Below are calculated values for 8 point defects in crystals that contain silicon. The table gives the maximum atomic spin moment, maximum gap near the Fermi level and distance to the site's neighbours, computed with PBE in VASP.

```json
[
  {"crystal": "Si3SnO8", "crystal structure": "C2/m", "defect": "12.5% N", "max. spin moment of an atom (μB)": 0.58, "max. gap near the Fermi level (eV)": 1.4, "mean distance to neighbours (Å)": 1.912},
  {"crystal": "SiCO4", "crystal structure": "C222_1", "defect": "6.25% N", "max. spin moment of an atom (μB)": 0.55, "max. gap near the Fermi level (eV)": 4.8, "mean distance to neighbours (Å)": 1.419},
  {"crystal": "SiGeO4", "crystal structure": "C222_1", "defect": "P-doped, cell of 24 atoms", "max. spin moment of an atom (μB)": 0.38, "max. gap near the Fermi level (eV)": 1.6, "mean distance to neighbours (Å)": 2.259},
  {"crystal": "BaSiN2", "crystal structure": "Cmce", "defect": "C-doped, cell of 32 atoms", "max. spin moment of an atom (μB)": 0.30, "max. gap near the Fermi level (eV)": 2.1, "mean distance to neighbours (Å)": 1.837},
  {"crystal": "BaSi6N8", "crystal structure": "Imm2", "defect": "12.5% C", "max. spin moment of an atom (μB)": 0.29, "max. gap near the Fermi level (eV)": 2.4, "mean distance to neighbours (Å)": 1.830},
  {"crystal": "SiO2", "crystal structure": "P3_121", "defect": "16.7% B", "max. spin moment of an atom (μB)": 0.20, "max. gap near the Fermi level (eV)": 5.4, "mean distance to neighbours (Å)": 1.464},
  {"crystal": "MgSiO3", "crystal structure": "Imm2", "defect": "B-doped, cell of 30 atoms", "max. spin moment of an atom (μB)": 0.14, "max. gap near the Fermi level (eV)": 4.2, "mean distance to neighbours (Å)": 1.836},
  {"crystal": "Si2PbN4", "crystal structure": "I-42d", "defect": "Al-doped, cell of 28 atoms", "max. spin moment of an atom (μB)": 0.06, "max. gap near the Fermi level (eV)": 1.0, "mean distance to neighbours (Å)": 1.900}
]
```

Crystals with a larger distance to the site's neighbours mostly have a smaller maximum gap near the Fermi level. Compare P-doped SiGeO4 with Al-doped Si2PbN4. The distance to the site's neighbours is 2.259 Å for P-doped SiGeO4 and 1.900 Å for Al-doped Si2PbN4. The maximum gap near the Fermi level is 1.6 eV for P-doped SiGeO4 and 1.0 eV for Al-doped Si2PbN4, so it is larger for the crystal with the larger distance to the site's neighbours. P-doped SiGeO4 has the largest distance to the site's neighbours in the table, 2.259 Å. SiCO4 with 6.25% N has the smallest, 1.419 Å.